Crystals that contain phosphorus compared by density, mean nearest-neighbour distance and formation energy

Below are calculated values of density, mean nearest-neighbour distance and formation energy for 19 crystals that contain phosphorus. The calculations used PET-MAD-S 1.6 in UPET 0.3.1. The mean atomic mass needs no calculation. The formula fixes it.

| crystal | structure | density (g/cm³) | mean nearest-neighbour distance (Å) | mean atomic mass (u) | formation energy (eV/atom) |
|---|---|---|---|---|---|
| Zr2Hf2PC3 | R-3m | 8.927 | 2.35 | 75.80 | -1.19 |
| Sn2PbP2 | P-4m2 | 6.688 | 2.78 | 101.31 | 0.14 |
| Al4Tl4Sb3AsP4 | P3m1 | 5.659 | 2.56 | 93.10 | -0.09 |
| GaIn2AuP4 | Pmm2 | 5.575 | 2.42 | 77.53 | -0.17 |
| In5As2P2N | R3m | 5.418 | 2.46 | 79.99 | -0.20 |
| Ga5Sb2AsP2 | Pm | 5.042 | 2.46 | 72.90 | -0.33 |
| Ga4As3P | Pmm2 | 5.011 | 2.41 | 66.83 | -0.46 |
| In3AsP2 | Pmm2 | 5.009 | 2.57 | 80.22 | -0.37 |
| Zn4P2S | P4/mmm | 4.724 | 2.47 | 50.79 | -0.06 |
| Ga4AsP3 | P3m1 | 4.446 | 2.37 | 55.84 | -0.48 |
| AlGaSbP | Cm | 4.228 | 2.46 | 62.36 | -0.37 |
| AlGa2InP4 | P3m1 | 3.886 | 2.39 | 50.64 | -0.51 |
| Al4Sb3P | Pmm2 | 3.877 | 2.54 | 63.02 | -0.34 |
| Al2GaAsP2 | Imm2 | 3.396 | 2.38 | 43.43 | -0.63 |
| Al4As2PN | R3m | 3.320 | 2.22 | 37.84 | -0.59 |
| Al5As3P2 | Imm2 | 3.192 | 2.41 | 42.16 | -0.66 |
| Rb3KZnP2 | R3m | 2.694 | 2.88 | 60.40 | -0.51 |
| KTi2PC | P4mm | 2.679 | 2.34 | 35.56 | -0.57 |
| Al7GaP8 | R3m | 2.566 | 2.37 | 31.65 | -0.71 |

Rb3KZnP2 has the largest mean nearest-neighbour distance in the table, at 2.88 Å. Al4As2PN has the smallest, at 2.22 Å. Crystals with a larger mean nearest-neighbour distance mostly have a higher formation energy as well. The tendency has exceptions. Rb3KZnP2 and GaIn2AuP4 do not fit the tendency. The mean nearest-neighbour distance is 2.88 Å for Rb3KZnP2 and 2.42 Å for GaIn2AuP4. The formation energy is -0.51 eV/atom for Rb3KZnP2 and -0.17 eV/atom for GaIn2AuP4, so the formation energy of Rb3KZnP2 is lower. A similar mean nearest-neighbour distance does not mean a similar formation energy. Zr2Hf2PC3 has 2.35 Å and -1.19 eV/atom, while KTi2PC has 2.34 Å and -0.57 eV/atom.